### Results for crystals of space group Pmm2: net spin moment per atom and density

The following table holds the net spin moment per atom and density of 11 crystals of space group Pmm2. All values come from calculations with PBE in VASP 6.6.1.

<table>
<tr><th>crystal</th><th>net moment per atom (μB)</th><th>density (g/cm³)</th></tr>
<tr><td>TaAl4Co2Mo</td><td>0.203</td><td>7.26</td></tr>
<tr><td>Fe3Co5</td><td>2.088</td><td>8.46</td></tr>
<tr><td>MnCoCuPd</td><td>1.438</td><td>8.94</td></tr>
<tr><td>NbCo2Ni</td><td>0.577</td><td>8.95</td></tr>
<tr><td>FeAg3</td><td>0.743</td><td>9.53</td></tr>
<tr><td>Co3Rh</td><td>1.423</td><td>9.80</td></tr>
<tr><td>Fe3Ni4Pd4Pt</td><td>1.124</td><td>10.74</td></tr>
<tr><td>MnFeNiPt</td><td>0.000</td><td>11.47</td></tr>
<tr><td>Ta3Mn3Sb2</td><td>0.696</td><td>11.83</td></tr>
<tr><td>Fe2Ni2PdPt3</td><td>1.160</td><td>13.95</td></tr>
<tr><td>CoNiPt2</td><td>0.823</td><td>15.59</td></tr>
</table>

For these crystals, knowing the density tells us little about the net spin moment per atom. The net spin moment per atom spans from 0.000 μB for MnFeNiPt to 2.088 μB for Fe3Co5. MnCoCuPd and NbCo2Ni have nearly the same density (8.94 g/cm³ and 8.95 g/cm³), but clearly different values of the net spin moment per atom (1.438 μB and 0.577 μB).